Table of degree of spin polarisation near the Fermi level and lattice parameter b for crystals of space group Ima2

We calculate the degree of spin polarisation near the Fermi level and lattice parameter b of 9 crystals of space group Ima2 with PBEsol in VASP 6.6.1, and the table below gives the results.

| crystal | degree of spin polarisation (%) | b (Å) |
|---|---|---|
| InFePb | 50 | 6.70 |
| FePtB | 46 | 5.28 |
| FePdB | 43 | 5.29 |
| CoPtB | 37 | 5.31 |
| MnFeB | 35 | 4.98 |
| FeNiB | 34 | 4.99 |
| FeSnPb | 28 | 6.63 |
| FeGePb | 23 | 6.39 |
| FeSiPb | 21 | 6.25 |

We find no clear link between degree of spin polarisation near the Fermi level and lattice parameter b here. Down the group, the degree of spin polarisation near the Fermi level grows step by step: FeNiB 34 %, FePdB 43 %, FePtB 46 %.